**Crystals of space group P4/mmm: volume per atom, elastic constant C33 and shear modulus**

The following table gives volume per atom, elastic constant C33 and shear modulus for 10 crystals of space group P4/mmm. Each value is a calculated one. The method is PBEsol, and the program is VASP.

| crystal | volume per atom (Å³) | C33 (GPa) | shear modulus (GPa) |
|---|---|---|---|
| NiPt2Re | 13.77 | 445.4 | 108.84 |
| Sr2TiSnO6 | 12.64 | 316.9 | 102.40 |
| NbMo2 | 15.97 | 431.9 | 100.56 |
| MgAlHC | 9.87 | 273.3 | 82.38 |
| Sc2InBN4 | 11.14 | 244.4 | 82.09 |
| Ta2Al5Rh | 15.50 | 234.8 | 78.85 |
| Al5CoNi4 | 11.63 | 217.7 | 76.65 |
| CaCuO2 | 11.53 | 190.4 | 70.26 |
| NaCdO2 | 12.11 | 218.1 | 42.64 |
| In2Pd | 20.80 | 158.9 | 22.71 |

In most cases, a higher shear modulus comes with a higher elastic constant C33. Sr2TiSnO6 and NbMo2 break the pattern. The shear modulus is 102.40 GPa for Sr2TiSnO6 and 100.56 GPa for NbMo2. The elastic constant C33 is 316.9 GPa for Sr2TiSnO6 and 431.9 GPa for NbMo2, so that of Sr2TiSnO6 is lower. Sr2TiSnO6 and NbMo2 have nearly the same shear modulus, 102.40 GPa and 100.56 GPa. Their elastic constant C33 differs clearly: 316.9 GPa against 431.9 GPa. The shear modulus ranges from 22.71 GPa for In2Pd to 108.84 GPa for NiPt2Re.